### Calculated minimum direct gap, mean nearest-neighbour distance and density for crystals of space group I4/mmm

The following 11 crystals of space group I4/mmm were calculated with PBE in VASP. The table gives their minimum direct gap, mean nearest-neighbour distance and density. No calculation is needed for the mean atomic mass, which is fixed by the formula.

| crystal | minimum direct gap (eV) | mean atomic mass (u) | mean nearest-neighbour distance (Å) | density (g/cm³) |
|---|---|---|---|---|
| Ba2ZnN2 | 0.61 | 74 | 2.15 | 5.3 |
| Al2GaN3 | 3.28 | 28 | 2.04 | 5.2 |
| Li2Nb2CdO7 | 2.21 | 35 | 2.04 | 4.9 |
| Mg5Cd2O7 | 2.35 | 33 | 2.12 | 4.9 |
| YSc2AlN4 | 0.40 | 33 | 2.16 | 4.6 |
| RbAgO | 1.44 | 70 | 2.34 | 4.5 |
| Sc3AlN4 | 0.39 | 27 | 2.16 | 4.2 |
| Li2AgF3 | 2.56 | 30 | 2.01 | 4.1 |
| NaCuO | 1.39 | 34 | 2.03 | 3.6 |
| SiO2 | 5.36 | 20 | 1.62 | 1.9 |
| Li2CN2 | 3.75 | 11 | 1.57 | 1.5 |

The largest and smallest values of mean nearest-neighbour distance are found for RbAgO (2.34 Å) and Li2CN2 (1.57 Å) respectively. The mean nearest-neighbour distance mostly decreases as the minimum direct gap increases, with some exceptions. The tendency does not hold for Mg5Cd2O7 and NaCuO. Although Mg5Cd2O7 has a larger minimum direct gap (2.35 eV against 1.39 eV), its mean nearest-neighbour distance is larger (2.12 Å against 2.03 Å).